Calculated values of the surface energy and mean nearest-neighbour distance are reported here for 8 films with (0001) faces that contain tungsten. All calculations used MACE-MPA-0 as implemented in MACE 0.3.16.

| crystal | crystal structure | film | surface energy (J/m²) | mean nearest-neighbour distance (Å) |
|---|---|---|---|---|
| NbW4(0001) | R-3m | 9.3 Å | 3.915 | 2.6771 |
| W3Mo(0001) | R-3m | 4.6 Å | 3.669 | 2.5387 |
| WMo2(0001) | CdI2 type | 10.9 Å | 3.300 | 2.6492 |
| WMo3(0001) | R-3m | 4.5 Å | 3.245 | 2.4912 |
| Co3W(0001) | P6_3/mmc | 4.1 Å | 2.531 | 2.4579 |
| Ir3W(0001) | P6_3/mmc | 11.0 Å | 2.475 | 2.6636 |
| Rh3W(0001) | P6_3/mmc | 8.7 Å | 2.233 | 2.6416 |
| WPb2(0001) | P6_222 | 10.1 Å | 0.318 | 2.8720 |

The mean nearest-neighbour distance and the surface energy of these crystals do not appear to be related in any systematic way. In terms of surface energy, NbW4(0001) (3.915 J/m²) and WPb2(0001) (0.318 J/m²) mark the two ends of the range.